Here we collect calculated minimum direct gap, Debye temperature, bulk modulus and Poisson's ratio for 8 crystals that contain sulfur. The calculations used PBE and were run in SIESTA 5.4.2. Keep in mind that these calculations say nothing about whether each crystal can be made. Some of them are known only from calculations.

| crystal | minimum direct gap (eV) | elastic Debye temperature (K) | bulk modulus (GPa) | Poisson's ratio |
|---|---|---|---|---|
| Ga2HgS4 (I-4) | 1.70 | 245.37 | 37.1 | 0.2598 |
| Mg3TeSeS (Imm2) | 2.07 | 250.38 | 43.6 | 0.3378 |
| ZrSO (P2_13) | 2.99 | 432.58 | 132.2 | 0.3272 |
| Li3NbS4 (P-43m) | 2.99 | 218.84 | 12.6 | 0.2582 |
| KNbSO2 (P4mm) | 1.63 | 358.15 | 64.4 | 0.3083 |
| NaLiS (P6_3/mmc) | 3.03 | 417.32 | 31.4 | 0.2271 |
| Al2S3 (R-3c) | 2.69 | 562.75 | 95.8 | 0.2581 |
| ZnCdSeS (Pmm2) | 1.02 | 244.68 | 60.2 | 0.3373 |

The bulk modulus and the Debye temperature tend to go together in this table: a higher bulk modulus usually comes with a higher Debye temperature. ZnCdSeS and NaLiS go against this trend. ZnCdSeS has the higher bulk modulus of the two (60.2 GPa against 31.4 GPa), yet its Debye temperature (244.68 K) is lower than that of NaLiS (417.32 K). The Debye temperature ranges from 218.84 K for Li3NbS4 to 562.75 K for Al2S3.